Point defects in crystals that contain sulfur: substitution energy, distance to the site's neighbours and maximum gap near the Fermi level

This data set contains 8 point defects in crystals that contain sulfur. For each, the unnamed code with r2SCAN+D3(BJ) provides the calculated substitution energy, distance to the site's neighbours and maximum gap near the Fermi level.

<table>
<tr><th>crystal</th><th>crystal structure</th><th>defect</th><th>substitution energy (eV)</th><th>mean distance to neighbours (Å)</th><th>max. gap near the Fermi level (eV)</th></tr>
<tr><td>Al3Ga5Se4S4</td><td>P3m1</td><td>Sb-doped, cell of 48 atoms</td><td>3.16</td><td>2.573</td><td>0.59</td></tr>
<tr><td>In2SeS</td><td>R3m</td><td>As-doped, cell of 32 atoms</td><td>1.95</td><td>2.579</td><td>0.61</td></tr>
<tr><td>WS2</td><td>R3m</td><td>Se-doped, cell of 36 atoms</td><td>0.59</td><td>2.524</td><td>1.14</td></tr>
<tr><td>SnS2</td><td>P6_3mc</td><td>Cu-doped, cell of 24 atoms</td><td>2.85</td><td>2.419</td><td>0.56</td></tr>
<tr><td>MoSeS</td><td>P-6m2</td><td>Nb-doped, cell of 24 atoms</td><td>-0.96</td><td>2.451</td><td>0.67</td></tr>
<tr><td>WMoSeS3</td><td>P3m1</td><td>Nb-doped, cell of 24 atoms</td><td>-1.01</td><td>2.446</td><td>0.62</td></tr>
<tr><td>SiS2</td><td>Ibam</td><td>Al-doped, cell of 48 atoms</td><td>0.30</td><td>2.244</td><td>3.05</td></tr>
<tr><td>Bi2S2O</td><td>Cmme</td><td>P-doped, cell of 30 atoms</td><td>2.02</td><td>2.800</td><td>0.60</td></tr>
</table>

In most cases, a crystal whose maximum gap near the Fermi level is larger has a lower substitution energy. Se-doped WS2 and Nb-doped WMoSeS3 run against this tendency: Se-doped WS2 has the larger maximum gap near the Fermi level (1.14 eV against 0.62 eV), yet its substitution energy is higher (0.59 eV against -1.01 eV). At 3.05 eV, the maximum gap near the Fermi level of Al-doped SiS2 is the largest in the table. Cu-doped SnS2 sits at the other end with 0.56 eV. Defect energies here refer to neutral defects, with atoms exchanged with the pure elements.